This table gives 12 crystals that contain bromine with their density and volume per atom, calculated in UPET 0.3.1 with PET-MAD-S 1.6+D3(BJ). Mean atomic mass is taken from the formula alone.

| crystal | structure | density (g/cm³) | mean atomic mass (u) | volume per atom (Å³) |
|---|---|---|---|---|
| Ti2BrN2Cl | Pmm2 | 3.805 | 39.9 | 17.391 |
| Sr2H2BrCl | P4mm | 3.966 | 48.8 | 20.418 |
| LiCuBr2 | P-4m2 | 4.289 | 57.6 | 22.291 |
| MgBr2 | R-3m | 3.849 | 61.4 | 26.475 |
| Zr2Br7Cl | P1 | 4.082 | 77.7 | 31.613 |
| SbSBr | Pnma | 4.810 | 77.9 | 26.896 |
| SnBr4 | P2_1/c | 4.023 | 87.7 | 36.187 |
| CdBr2 | fluorite | 5.541 | 90.7 | 27.193 |
| CsPbBrCl2 | P4/mmm | 4.328 | 98.2 | 37.672 |
| CsSnBr3 | cubic perovskite | 4.207 | 98.3 | 38.783 |
| Cs2Pb2Br5Cl | I4/mmm | 4.601 | 111.5 | 40.244 |
| BiBr3 | C2/m | 5.288 | 112.2 | 35.224 |

CdBr2 has the highest density at 5.541 g/cm³. Ti2BrN2Cl has the lowest density at 3.805 g/cm³. Crystals with a higher density mostly have a higher mean atomic mass, with some exceptions. SbSBr and CsSnBr3 go against this: SbSBr has the higher density (4.810 g/cm³ against 4.207 g/cm³) but the lower mean atomic mass (77.9 u against 98.3 u). Although its atoms are heavier, CsSnBr3 is less dense than SbSBr. The reason is its larger volume per atom, 38.783 Å³ against 26.896 Å³. LiCuBr2 and SnBr4 give another counterexample. The density of LiCuBr2, 4.289 g/cm³, is higher than the 4.023 g/cm³ of SnBr4, while the mean atomic mass of LiCuBr2, 57.6 u, is lower than the 87.7 u of SnBr4. SnBr4 has the heavier atoms but is less dense than LiCuBr2, because its atoms take up more room (36.187 Å³ per atom against 22.291 Å³). For LiCuBr2 and CsPbBrCl2, density nearly matches (4.289 g/cm³ vs 4.328 g/cm³), but mean atomic mass does not (57.6 u vs 98.2 u).